Computed volume per atom and density of crystals that contain phosphorus

We ran SevenNet-0 calculations in SevenNet 0.13.0 on 7 crystals that contain phosphorus, and the table shows the resulting volume per atom and density. The mean atomic mass in the table was not calculated but simply worked out from each formula.

| crystal | volume per atom (Å³) | density (g/cm³) | mean atomic mass (u) |
|---|---|---|---|
| LiFeP (P4/nmm) | 13.56 | 3.8 | 31.3 |
| NbPO4 (Cmmm) | 9.74 | 5.3 | 31.3 |
| FeP4 (C2/c) | 14.67 | 4.1 | 35.9 |
| Al2InBP4 (Pmm2) | 19.27 | 3.3 | 37.9 |
| CdP4 (P2_1/c) | 20.93 | 3.8 | 47.3 |
| K4P3Br3 (Cm) | 40.02 | 2.0 | 48.9 |
| TlP (CsCl type) | 22.28 | 8.8 | 117.7 |

Sorting the table by mean atomic mass shows the volume per atom mostly rising with it, so crystals with a higher mean atomic mass usually have a larger volume per atom. The tendency does not hold for TlP and K4P3Br3. Although the mean atomic mass of TlP is higher (117.7 u against 48.9 u), its volume per atom is smaller than that of K4P3Br3 (22.28 Å³ against 40.02 Å³). Looking at the volume per atom, the values span from 9.74 Å³ for NbPO4 to 40.02 Å³ for K4P3Br3.